**Crystals of space group I4/mmm and their calculated longitudinal speed of sound and band gap**

For 11 crystals of space group I4/mmm, the longitudinal speed of sound and band gap given here were obtained from PBEsol calculations carried out with SIESTA.

| crystal | longitudinal speed of sound (km/s) | band gap (eV) |
|---|---|---|
| Sn | 3.10 | 0.000 |
| K2CdH4 | 4.11 | 1.060 |
| La2P | 4.20 | 0.000 |
| K2ZnH4 | 4.51 | 1.321 |
| Li4AgCl5 | 4.58 | 2.111 |
| Al3Ag | 5.22 | 0.000 |
| K2MgH4 | 5.56 | 3.333 |
| K2MgF4 | 5.74 | 6.603 |
| WSi2 | 7.06 | 0.000 |
| Si | 8.11 | 0.160 |
| TiAl3 | 8.34 | 0.000 |

No evident connection between the longitudinal speed of sound and the band gap emerges from these data. At one end of the range stands TiAl3, whose longitudinal speed of sound of 8.34 km/s is the highest in the table, and at the other end Sn, with 3.10 km/s.

The band gaps obtained with PBEsol are, as a rule, smaller than those found by measurement.